### Data brief: maximum shift of a host atom, maximum gap near the Fermi level and defect formation energy of gallium interstitials

The table lists the maximum shift of a host atom, maximum gap near the Fermi level and defect formation energy of 8 gallium interstitials, calculated with r2SCAN in VASP.

```
crystal,crystal structure,defect,max. shift of a host atom (Å),max. gap near the Fermi level (eV),defect formation energy (eV)
Ga4InN5,I-4,"Ga interstitial, cell of 31 atoms",1.19,0.663,7.33
Sc5GaN6,Amm2,"Ga interstitial, cell of 25 atoms",0.88,0.576,4.66
GaCuS2,I-42d,"Ga interstitial, cell of 33 atoms",0.80,0.838,3.99
Ga2Se3,Cc,"Ga interstitial, cell of 31 atoms",1.03,1.133,3.98
Al4GaAsP4,Cm,"Ga interstitial, cell of 31 atoms",0.24,1.254,3.87
Ga3In2As5,Imm2,"Ga interstitial, cell of 31 atoms",0.24,0.544,2.92
GaCuTe2,I-42d,"Ga interstitial, cell of 33 atoms",0.24,0.471,2.13
Ga2BiSe4,P4/nnc,"Ga interstitial, cell of 29 atoms",0.05,1.611,1.33
```

The highest defect formation energy in the table belonged to the Ga interstitial in Ga4InN5 (7.33 eV), the lowest to the Ga interstitial in Ga2BiSe4 (1.33 eV). The maximum shift of a host atom mostly rose with the defect formation energy across the table. An exception appeared between the Ga interstitial in Sc5GaN6 and the Ga interstitial in Ga2Se3. The defect formation energy was 4.66 eV for the Ga interstitial in Sc5GaN6 and 3.98 eV for the Ga interstitial in Ga2Se3, but the maximum shift of a host atom was 0.88 Å and 1.03 Å, so the maximum shift of a host atom of the Ga interstitial in Sc5GaN6 was smaller. All defects were treated as neutral. Defect energies were computed for atoms exchanged with the pure elements.